Band gap on the k-point mesh, formation energy and maximum atomic spin moment of crystals of space group P2_1/c that contain fluorine

We calculated the band gap on the k-point mesh, formation energy and maximum atomic spin moment of 14 crystals of space group P2_1/c that contain fluorine. The method was PBE+U, and the program was VASP 6.6.1. Zero stands for any gap under 0.1 eV.

| crystal | gap on the k-point mesh (eV) | formation energy (eV/atom) | max. spin moment of an atom (μB) |
|---|---|---|---|
| VTlOF4 | 3.0 | −2.649 | 0.00 |
| FeTeO3F | 2.6 | −1.858 | 4.33 |
| LiVF4 | 2.5 | −3.232 | 1.91 |
| CrTeO3F | 2.5 | −2.117 | 2.93 |
| LiCr3O2F6 | 2.2 | −2.875 | 2.92 |
| LiFeAg2F6 | 2.2 | −2.202 | 4.42 |
| NaVF4 | 2.1 | −3.198 | 1.90 |
| FeSO3F | 2.1 | −1.847 | 4.34 |
| Cr3AgO2F6 | 1.8 | −2.469 | 2.94 |
| MnNiHg2F10 | 1.6 | −2.111 | 3.03 |
| CoPbF5 | 1.5 | −2.433 | 3.24 |
| K2MnNiF8 | 1.4 | −2.711 | 3.08 |
| NaCo3O2F6 | 1.3 | −2.092 | 3.14 |
| Mn3AgO2F6 | 0.3 | −2.276 | 4.12 |

The maximum atomic spin moment and the formation energy tend to rise together. A larger maximum atomic spin moment usually comes with a higher formation energy. Among the departures from this tendency is LiFeAg2F6. Its maximum atomic spin moment of 4.42 μB exceeds the 3.14 μB of NaCo3O2F6, whereas its formation energy (−2.202 eV/atom) is lower than the −2.092 eV/atom found for NaCo3O2F6. The formation energy ranges from −3.232 eV/atom for LiVF4 to −1.847 eV/atom for FeSO3F.